**Crystals that contain aluminium: transverse speed of sound and volume per atom**

This table reports calculated transverse speed of sound and volume per atom for 11 crystals that contain aluminium. The calculations were made with PET-OMAD-S in UPET.

```
crystal,transverse speed of sound (km/s),volume per atom (Å³)
AlRu3Si2 (P-3m1),3.6,12.457
Ti5NbAl2C4 (P3m1),4.9,12.543
Al2InNi3 (P-3m1),2.7,12.900
Zr2AlRh4Bi (R-3m),1.8,16.725
TiAlAu (half-Heusler),2.8,18.411
ScAl2In (P4/mmm),3.1,18.528
Al3Sn (C2/m),1.6,19.221
GaAlP2 (P-4m2),3.7,20.294
Al5As3P2 (Cm),3.4,21.861
Al2InP3 (P3m1),3.3,22.020
AlIn5Sb4As2 (Pm),2.0,31.422
```

The transverse speed of sound is highest for Ti5NbAl2C4 and lowest for Al3Sn, with values of 4.9 km/s and 1.6 km/s. The volume per atom does not follow the transverse speed of sound in any evident way here.